Crystals that contain aluminium: formation energy and mean nearest-neighbour distance

For 18 crystals that contain aluminium we now have formation energy and mean nearest-neighbour distance, calculated at the r2SCAN level in VASP. They are all in the table.

| crystal | structure | formation energy (eV/atom) | mean nearest-neighbour distance (Å) |
|---|---|---|---|
| ScAlSiO | R-3m | −1.575 | 2.11 |
| Zn2AlCuTe4 | Aem2 | −0.488 | 2.59 |
| NbAlCu2 | P4/mmm | −0.143 | 2.58 |
| La3TiAl2O9 | Cmmm | −3.611 | 2.04 |
| Al8CoNi4Rh | P2/m | −0.705 | 2.42 |
| AlIn2N3 | P-3m1 | −0.330 | 2.20 |
| Al6Sb5P | Pm | −0.298 | 2.57 |
| AlAgTe2 | P-42_1m | −0.219 | 2.78 |
| TiAlBi2O6 | P4/mmm | −2.180 | 2.06 |
| Sc3AlIn2N6 | P2/m | −1.235 | 2.21 |
| Ti5Al10Co | P4mm | −0.440 | 2.71 |
| GaAl3N4 | P3m1 | −1.433 | 1.90 |
| Al4CuPt | Cmmm | −0.375 | 2.52 |
| Al6Ni3PtRu2 | Cm | −0.801 | 2.51 |
| La2AlBiO6 | P-6m2 | −2.926 | 2.15 |
| TiTaAl3Co | Amm2 | −0.349 | 2.63 |
| NaAlSi | P4/nmm | −0.153 | 2.74 |
| Al3InP2O10 | P1 | −2.734 | 1.67 |

Formation energy and mean nearest-neighbour distance tend to go up together here: where the formation energy is higher, the mean nearest-neighbour distance is mostly larger as well. AlIn2N3 and Zn2AlCuTe4 don't fit this. The formation energy of AlIn2N3 is higher (−0.330 eV/atom vs. −0.488 eV/atom), but its mean nearest-neighbour distance of 2.20 Å is smaller than the 2.59 Å of Zn2AlCuTe4. Splitting the table: the 5 crystals that contain oxygen average −2.605 eV/atom in formation energy, the rest −0.536 eV/atom. Of all crystals in the table, NbAlCu2 has the highest formation energy (−0.143 eV/atom) and La3TiAl2O9 the lowest formation energy (−3.611 eV/atom).